# Oxygen interstitials and their calculated defect formation energy and maximum gap near the Fermi level

The following table holds calculated values. It gives the defect formation energy and maximum gap near the Fermi level for 8 oxygen interstitials. The calculations used PBEsol in VASP.

```
crystal,crystal structure,defect,defect formation energy (eV),max. gap near the Fermi level (eV)
AlGaIn2O6,R3,"O interstitial, cell of 41 atoms",2.106,1.990
ZrHf3O8,I-42m,"O interstitial, cell of 25 atoms",1.950,4.117
Si3N4,I-43d,"O interstitial, cell of 57 atoms",1.726,3.598
Ba2ZrTiO6,Pmm2,"O interstitial, cell of 41 atoms",0.968,2.393
NaNbO3,R-3,"O interstitial, cell of 41 atoms",0.718,3.599
B3P2N,Imm2,"O interstitial, cell of 31 atoms",0.467,0.555
Al4AsP3,I-42m,"O interstitial, −0.5% biaxial strain in the (001) plane, cell of 41 atoms",-1.990,1.446
Mg3BiSb,P3m1,"O interstitial, −0.8% biaxial strain in the (0001) plane, cell of 46 atoms",-3.338,0.329
```

No crystal in the table has a maximum gap near the Fermi level above that of the O interstitial in ZrHf3O8, which is 4.117 eV. None has a maximum gap near the Fermi level below that of the O interstitial in Mg3BiSb, which is 0.329 eV. Where the defect formation energy is higher, the maximum gap near the Fermi level is usually larger too. The O interstitial in AlGaIn2O6 and the O interstitial in NaNbO3 form an exception. The O interstitial in AlGaIn2O6 has the higher defect formation energy of the two, with 2.106 eV against 0.718 eV. Its maximum gap near the Fermi level, however, is smaller, with 1.990 eV against 3.599 eV.